## Computed densities of states near the Fermi level for crystals of space group Pmn2_1

The table lists the densities of states near the Fermi level of 13 crystals of space group Pmn2_1, calculated with PBE in GPAW. The crystal structures had been relaxed beforehand with a different method, PBEsol. The mean atomic mass is not a result of the calculations but follows from the formula.

| crystal | DOS within 0.2 eV of the Fermi level (states/eV per atom) | mean atomic mass (u) |
|---|---|---|
| TiRuSi2 | 0.61 | 51.28 |
| TiNiSiGe | 0.33 | 51.82 |
| VNiSiGe | 0.48 | 52.59 |
| TiPdSi2 | 0.42 | 52.61 |
| HfTiSi2 | 0.27 | 70.63 |
| CoSbS | 0.16 | 70.92 |
| TiAl2Pt | 0.67 | 74.23 |
| Al2NiPt | 0.35 | 76.93 |
| GeSn2C | 0.09 | 80.52 |
| ZrPtGe2 | 0.39 | 107.89 |
| TaPtSi2 | 0.65 | 108.05 |
| Hf2GaSi | 0.45 | 113.70 |
| Pt2SiGe | 0.23 | 122.72 |

The table shows no clear relation between the mean atomic mass and the density of states near the Fermi level. Among these crystals, the density of states near the Fermi level is highest for TiAl2Pt (0.67 states/eV per atom) and lowest for GeSn2C (0.09 states/eV per atom). With a mean atomic mass of 51.28 u, TiRuSi2 is close to TiNiSiGe at 51.82 u. The density of states near the Fermi level of TiRuSi2, 0.61 states/eV per atom, differs clearly from the 0.33 states/eV per atom of TiNiSiGe.